## Computed electron affinity, band gap and ionisation energy for films with (0001) faces that contain oxygen

For 8 films with (0001) faces that contain oxygen, we calculated the electron affinity, band gap and ionisation energy. The calculations used PBE0@PBE and were carried out in GPAW. The atomic positions and cells come from an earlier relaxation with PBEsol.

```
crystal       crystal structure    film  electron affinity (eV)  band gap (eV)  ionisation energy (eV)
Rh2O3(0001)                R-3c   9.2 Å                   4.039            2.4                     6.4
GaInO3(0001)                R-3   4.7 Å                   3.271            3.7                     7.0
MgGeO3(0001)                R-3   9.2 Å                   1.298            6.3                     7.6
Ga2O3(0001)                R-3c   4.5 Å                   2.930            4.9                     7.8
AlGaO3(0001)                R-3   8.8 Å                   2.068            6.3                     8.3
Al2O3(0001)                R-3c  13.0 Å                   1.002            7.3                     8.3
SiO2(0001)               P3_221   9.1 Å                   3.739            6.4                    10.1
CO2(0001)                P3_121   7.7 Å                   2.604            8.4                    11.0
```

Of all the crystals here, CO2(0001) has the largest band gap, at 8.4 eV. Rh2O3(0001) has the smallest, at 2.4 eV. Look down the table, and a pattern appears. A larger band gap generally goes with a higher ionisation energy. MgGeO3(0001) and Ga2O3(0001) go against this tendency. MgGeO3(0001) has the larger band gap, 6.3 eV against 4.9 eV. Yet its ionisation energy is lower, 7.6 eV against 7.8 eV. MgGeO3(0001) and SiO2(0001) have nearly the same band gap, 6.3 eV and 6.4 eV. Their ionisation energy differs clearly, 7.6 eV against 10.1 eV.